# Films that contain vanadium: surface energy and mean nearest-neighbour distance

For each of 12 films that contain vanadium, the table gives the surface energy and mean nearest-neighbour distance as calculated with PET-MAD-S 1.6 in UPET.

```
crystal,crystal structure,film,surface energy (J/m²),mean nearest-neighbour distance (Å)
VIr3(100),I4/mmm,9.5 Å,3.30,2.61
VSi2(0001),P6_222,8.5 Å,2.35,2.46
VBe2(10-10),P6_3/mmc,3.8 Å,2.93,2.17
Ta3V2C5(001),Immm,23.0 Å,3.66,2.14
Ta2VC3(010),Immm,6.5 Å,1.63,2.11
Ti4VCN4(001),Immm,22.3 Å,3.02,2.07
Ti2VC2N(110),I4mm,4.2 Å,1.70,2.03
TiVCN(110),P4/mmm,4.1 Å,1.54,2.01
VN(11-20),P6_3/mmc,4.1 Å,3.16,1.94
LiVO2(11-20),R-3m,8.3 Å,1.28,1.93
YVO4(110),I4_1/amd,5.0 Å,0.89,1.79
TaVO5(100),Pmn2_1,5.6 Å,0.60,1.76
```

The mean nearest-neighbour distances and surface energies broadly rise together: crystals with a larger mean nearest-neighbour distance mostly show a higher surface energy. Compare Ta2VC3(010) with VN(11-20): the mean nearest-neighbour distance is 2.11 Å for Ta2VC3(010) and 1.94 Å for VN(11-20), so larger for Ta2VC3(010), whereas the surface energy of Ta2VC3(010), 1.63 J/m², is lower than that of VN(11-20), 3.16 J/m². The comparison of VSi2(0001) with Ta3V2C5(001) gives a further exception. The mean nearest-neighbour distance is 2.46 Å for VSi2(0001) and 2.14 Å for Ta3V2C5(001), so VSi2(0001) has the larger mean nearest-neighbour distance, yet its surface energy of 2.35 J/m² is lower than the value of 3.66 J/m² for Ta3V2C5(001). The mean nearest-neighbour distance ranges from 1.76 Å for TaVO5(100) to 2.61 Å for VIr3(100). The mean nearest-neighbour distance of Ta3V2C5(001), 2.14 Å, is close to that of Ta2VC3(010), 2.11 Å. Their surface energies, however, are 3.66 J/m² and 1.63 J/m².